Computed minimum direct gap and electron affinity for films that contain tin

We calculated the minimum direct gap and electron affinity of 16 films that contain tin with r2SCAN, using VASP 6.6.1, and collect the results here.

| crystal | crystal structure | film | minimum direct gap (eV) | electron affinity (eV) |
|---|---|---|---|---|
| SrSnS2(010) | P2_1/c | 5.8 Å | 2.15 | 1.90 |
| SnC(110) | zinc blende | 7.2 Å, H-capped | 2.41 | 2.30 |
| Mg2Sn(111) | antifluorite | 3.9 Å | 1.11 | 3.10 |
| SiGeSn(11-20) | P3m1 | 8.3 Å, H-capped | 1.36 | 3.34 |
| GeSn(10-10) | wurtzite | 7.5 Å, H-capped | 1.07 | 3.60 |
| Si3Sn(100) | P2/m | 11.4 Å, H-capped | 0.82 | 3.86 |
| GeSnN2(010) | Ima2 | 3.8 Å | 1.42 | 3.95 |
| Ge2Sn(100) | C2/m | 18.9 Å, H-capped | 0.22 | 4.13 |
| Ge3Sn2C(11-20) | P3m1 | 3.9 Å | 0.72 | 4.19 |
| Cu2SnTe3(100) | Imm2 | 4.3 Å | 0.47 | 4.21 |
| Si2GeSnC2(010) | Cm | 6.9 Å | 0.60 | 4.54 |
| SnS2(001) | Fd-3m | 10.5 Å | 1.23 | 4.98 |
| TiSnS4(110) | Imma | 5.0 Å | 1.19 | 5.08 |
| HfSnO4(110) | I4_1md | 7.3 Å | 2.92 | 5.14 |
| SnSiO4(110) | C222_1 | 5.1 Å | 3.62 | 5.23 |
| SnO2(101) | rutile | 10.7 Å | 1.24 | 6.28 |

In this table there is no clear relation between the minimum direct gap and the electron affinity.